## Sheets that contain phosphorus: calculated effective hole mass and electron affinity

In this example we consider 6 sheets that contain phosphorus. For each of them the effective hole mass and electron affinity were calculated at the rev-vdW-DF2 level using Quantum ESPRESSO 7.5, and the results are collected in the following table.

| crystal | form | hole mass (mₑ) | electron affinity (eV) |
|---|---|---|---|
| SnPS3 | 2 layers | 0.52 | 4.31 |
| AgBiP2Se6 | 2 layers | 1.18 | 4.40 |
| GeP | 2 layers | 0.56 | 4.40 |
| CdPSe3 | single layer | 0.52 | 4.50 |
| Ge2PBr | 2 layers | 0.44 | 4.52 |
| CdPTe3 | single layer | 0.20 | 4.58 |

The table suggests an inverse connection between electron affinity and effective hole mass. Crystals with a larger electron affinity usually show a smaller effective hole mass. The trend does not hold for AgBiP2Se6 and SnPS3. Although the electron affinity of AgBiP2Se6 is larger (4.40 eV compared with 4.31 eV), its effective hole mass of 1.18 mₑ is larger than the 0.52 mₑ of SnPS3. Of the crystals in the table, CdPTe3 has the largest electron affinity, 4.58 eV, and SnPS3 has the smallest, 4.31 eV.